The table lists 11 crystals that contain magnesium. For each crystal it gives the effective hole mass, effective electron mass and band gap. All values were calculated with RPBE in SIESTA 5.4.2. A separate relaxation with PBEsol gave the crystal structures. Not all of these crystals are known to be makeable. Calculations like these cannot decide that. Some exist only on paper.

\begin{tabular}{lrrr}
\hline
crystal & hole mass (mₑ) & electron mass (mₑ) & band gap (eV) \\
\hline
MgAlInO4 (R3m) & 2.63 & 0.32 & 2.744 \\
MgZnSiSnO6 (R3) & 3.17 & 0.30 & 3.049 \\
MgSnO3 (R-3) & 1.94 & 0.30 & 2.878 \\
MgZnGeSnO6 (R3) & 2.54 & 0.26 & 2.559 \\
MgCdGeSnO6 (R3) & 2.04 & 0.24 & 1.679 \\
MgZn3CdS5 (R3m) & 0.61 & 0.20 & 2.120 \\
Mg4Cd4Te7Se (P3m1) & 0.35 & 0.13 & 1.512 \\
MgCd3Se3S (R3m) & 0.34 & 0.13 & 1.277 \\
MgZn3CdSe5 (R3m) & 0.41 & 0.13 & 1.395 \\
MgZn3CdTe5 (R3m) & 0.32 & 0.12 & 1.384 \\
MgCd3Hg3Te7 (R3m) & 0.11 & 0.04 & 0.421 \\
\hline
\end{tabular}

MgAlInO4 has the largest effective electron mass in the table, at 0.32 mₑ. MgCd3Hg3Te7 has the smallest, at 0.04 mₑ. The effective hole mass mostly grows with the effective electron mass. A few crystals may break this pattern. An exception: MgSnO3 has an effective electron mass of 0.30 mₑ, above the 0.26 mₑ of MgZnGeSnO6. Its effective hole mass, 1.94 mₑ, is smaller than the 2.54 mₑ of MgZnGeSnO6. Only one element differs along MgZn3CdS5 0.20 mₑ, MgZn3CdSe5 0.13 mₑ, MgZn3CdTe5 0.12 mₑ. It moves down the periodic table within its group. The effective electron mass goes down each time.